Calculated values for single layers, energy above the bulk and mean nearest-neighbour distance

For 11 single layers we calculated the energy above the bulk and mean nearest-neighbour distance with PBE+D3(BJ), using Quantum ESPRESSO. The results are collected in the table below.

| crystal | energy above the bulk (J/m²) | mean nearest-neighbour distance (Å) |
|---|---|---|
| AlClO | 0.231 | 2.02 |
| SnO2 | 0.322 | 2.12 |
| PbO | 0.390 | 2.25 |
| SnPbO2 | 0.463 | 2.28 |
| Ca2CuBr2O2 | 0.344 | 2.39 |
| MgZnCl4 | 0.199 | 2.48 |
| GaInSe2 | 0.309 | 2.57 |
| SnS2 | 0.317 | 2.58 |
| SnSe2 | 0.372 | 2.73 |
| MgIBr | 0.214 | 2.78 |
| BiSbSe3 | 0.420 | 2.86 |

Of the crystals listed, BiSbSe3 has the largest mean nearest-neighbour distance (2.86 Å) and AlClO has the smallest mean nearest-neighbour distance (2.02 Å). The energy above the bulk and the mean nearest-neighbour distance of these crystals do not follow each other in any clear way. With almost equal energy above the bulk, 0.322 J/m² for SnO2 and 0.317 J/m² for SnS2, the two crystals still differ clearly in mean nearest-neighbour distance, at 2.12 Å and 2.58 Å.